Calculated Young's modulus and lattice parameter a for crystals with the bcc structure

The Young's modulus and lattice parameter a shown for these 6 crystals with the bcc structure come from CHGNet 0.3.0 calculations run in the chgnet package.

\begin{tabular}{lrr}
\hline
crystal & Young's modulus (GPa) & a (Å) \\
\hline
Fe & 71 & 2.8472 \\
V & 129 & 2.9964 \\
Mo & 137 & 3.1688 \\
W & 151 & 3.1854 \\
Ta & 77 & 3.3239 \\
Nb & 28 & 3.3302 \\
\hline
\end{tabular}

Sorting the table by lattice parameter a leaves the Young's modulus without a clear pattern. W has the highest Young's modulus in the table (151 GPa). The lowest belongs to Nb (28 GPa).